# Comparison of band gaps across crystals of space group P3m1

For 8 crystals of space group P3m1, the band gaps were calculated with GFN1-xTB, using tblite 0.8.0, and the results are collected in the following table. The crystal structures had been relaxed with PBEsol before these calculations were made. The column of mean atomic masses was derived from the formulas, not from the calculations.

| crystal | mean atomic mass (u) | band gap (eV) |
|---|---|---|
| NbSi7C8 | 24.10 | 0.00 |
| TaSi4C5 | 35.33 | 0.00 |
| TaSi3C4 | 39.16 | 0.00 |
| Si15Ge | 30.87 | 0.25 |
| TiSi3C4 | 22.52 | 0.69 |
| ZrSi3C4 | 27.94 | 0.97 |
| HfSi3C4 | 38.85 | 1.51 |
| Si4GeC5 | 24.50 | 2.45 |

If the crystals are sorted by mean atomic mass, the values of band gap show no recognisable trend. If NbSi7C8 is compared with Si4GeC5, the values of mean atomic mass, 24.10 u and 24.50 u, are seen to be close, while those of band gap, 0.00 eV and 2.45 eV, are not.